# Computed density of states near the Fermi level and maximum atomic spin moment across point defects in crystals that contain strontium

Here you will find 9 point defects in crystals that contain strontium with their density of states near the Fermi level and maximum atomic spin moment, each value calculated using PBEsol as implemented in VASP 6.6.1.

\begin{tabular}{lrrrr}
\hline
crystal & crystal structure & defect & DOS within 0.4 eV of the Fermi level (states/eV per atom) & max. spin moment of an atom (μB) \\
\hline
Sr3CrN3 & P6\_3/m & Cu-doped, cell of 28 atoms & 0.2 & 0.06 \\
Sr2RuSnO6 & I4/m & Pb-doped, cell of 40 atoms & 0.3 & 1.44 \\
Sr2Co2O5 & P4/mmm & 10\% N & 0.6 & 2.01 \\
SrFeCO2 & P4/mmm & 25\% N & 0.4 & 2.09 \\
SrLiFeO3 & P2/m & 8.33\% F & 0.3 & 2.41 \\
SrMn2As2 & P-3m1 & Mn vacancy, cell of 29 atoms & 0.8 & 2.81 \\
Sr2TiFeO6 & P4/mmm & Pt-doped, cell of 40 atoms & 0.2 & 3.01 \\
SrLaFe2O6 & R32 & B interstitial, cell of 41 atoms & 0.4 & 3.10 \\
SrCuP & P6\_3/mmc & Mn-doped, cell of 24 atoms & 0.3 & 3.25 \\
\hline
\end{tabular}

The maximum atomic spin moment spans a range from 0.06 μB for Cu-doped Sr3CrN3 up to 3.25 μB for Mn-doped SrCuP, which mark the smallest and largest values in the set. Within this table, the maximum atomic spin moment and the density of states near the Fermi level look unrelated.